### Computed volume per atom, net spin moment per atom and band gap on the k-point mesh of crystals that contain boron

Using VASP 6.6.1 with PBE+U, we computed the volume per atom, net spin moment per atom and band gap on the k-point mesh of 13 crystals that contain boron. The results are listed in the table. Gaps under 0.1 eV are given as zero. The column with the mean atomic mass was added from the formulas and was not an output of the calculations.

| crystal | structure | volume per atom (Å³) | net moment per atom (μB) | gap on the k-point mesh (eV) | mean atomic mass (u) |
|---|---|---|---|---|---|
| Co4B3BiO10 | Cm | 11.17 | 0.00 | 2.37 | 35.40 |
| KFeBO3 | P2_12_12_1 | 14.48 | 0.00 | 3.11 | 25.62 |
| CaVB3O7 | Cmme | 9.19 | 0.00 | 2.23 | 19.62 |
| Ba2NiB6O12 | R-3 | 11.75 | 0.10 | 4.76 | 28.10 |
| Na3CoB3O7 | P-1 | 12.44 | 0.21 | 1.95 | 19.45 |
| RbMnB3F12 | Cm | 16.25 | 0.29 | 5.88 | 23.58 |
| Ba3Cr3B2O12 | P-62m | 12.71 | 0.30 | 0.00 | 39.08 |
| GdGa4Fe9B | I4/mcm | 13.55 | 0.62 | 0.00 | 63.30 |
| MnNi3B2O8 | Pmc2_1 | 9.58 | 0.64 | 0.16 | 27.19 |
| Eu2CoB10 | Pbam | 10.37 | 1.03 | 0.00 | 36.23 |
| Eu2CdB2O6 | C2/m | 12.87 | 1.27 | 1.00 | 48.54 |
| GdRe2B2 | Fddd | 15.22 | 1.41 | 0.00 | 110.26 |
| LiEu4B3N6 | Im-3m | 14.73 | 2.00 | 0.46 | 52.23 |

I found that a higher mean atomic mass usually went together with a smaller band gap on the k-point mesh. An exception to this was Ba2NiB6O12: its mean atomic mass (28.10 u) was higher than that of Na3CoB3O7 (19.45 u), but its band gap on the k-point mesh (4.76 eV) was larger than that of Na3CoB3O7 (1.95 eV).